Below are density of states near the Fermi level and mean nearest-neighbour distance of 11 films with (100) faces. All values were calculated with PBE using VASP.

```
crystal,crystal structure,film,DOS within 0.2 eV of the Fermi level (states/eV per atom),mean nearest-neighbour distance (Å)
Ti4NbN5(100),I4/m,13.5 Å,0.45,2.0541
Al5Co2Rh3(100),C2/m,6.0 Å,0.61,2.4841
ZrTi5N6(100),C2/m,13.0 Å,0.45,2.0963
TaV(100),P2_1/m,11.0 Å,1.58,2.6223
Co2MoB4(100),Immm,6.0 Å,0.51,1.9151
TiW2(100),Fmmm,9.5 Å,1.19,2.6231
Ti2Ta3W5(100),–,"8 Å, Ti at the surface",1.27,2.6890
ZrNiSi2(100),Pmn2_1,5.8 Å,0.64,2.4522
NbNi3(100),Pmmn,6.4 Å,0.52,2.5112
In2Au(100),P4/nmm,8.9 Å,0.44,2.9340
AuSn2Pb2(100),Aea2,10.4 Å,0.49,2.8703
```

No clear relation between mean nearest-neighbour distance and density of states near the Fermi level appears in this table.